Below are volume per atom, maximum zone-centre phonon frequency without LO shift and elastic constant C13 for 12 crystals that contain platinum. All numbers come from PET-OMat-S calculations run in UPET 0.3.1.

```
crystal	volume per atom (Å³)	max. phonon at Γ, no LO shift (cm⁻¹)	C13 (GPa)
MnGa2Pt4Re (R-3m)	15.4	246.76	136.8
TiPtRuSi2 (I-4m2)	15.4	566.02	120.9
Cu4Ag3Pt (R3m)	14.6	245.36	83.5
V3Pt2Re3 (P-6m2)	14.6	243.51	195.9
Al3CoAgPt (P4mm)	14.3	350.38	116.0
TiNiPtRu (P4mm)	14.0	244.49	191.9
Co2PtSi6 (P-3m1)	13.9	379.97	121.3
Fe2Co2Pt3 (I4mm)	13.3	253.67	166.4
Al6Ni2PtRh3 (P4mm)	13.2	382.32	157.3
Cu6PtIr (P-6m2)	12.7	236.05	115.1
Ni2Cu4Pt (R3m)	12.2	278.51	108.8
Mn3Ni8Pt (P4/mmm)	11.7	280.11	133.7
```

Plotted against each other, elastic constant C13 and maximum zone-centre phonon frequency without LO shift show no clear pattern for these crystals. Between Cu6PtIr (236.05 cm⁻¹) and TiPtRuSi2 (566.02 cm⁻¹) lies the whole spread of maximum zone-centre phonon frequency without LO shift in this table. The elastic constant C13 hardly separates TiPtRuSi2 (120.9 GPa) from Co2PtSi6 (121.3 GPa), yet the maximum zone-centre phonon frequency without LO shift does: 566.02 cm⁻¹ against 379.97 cm⁻¹.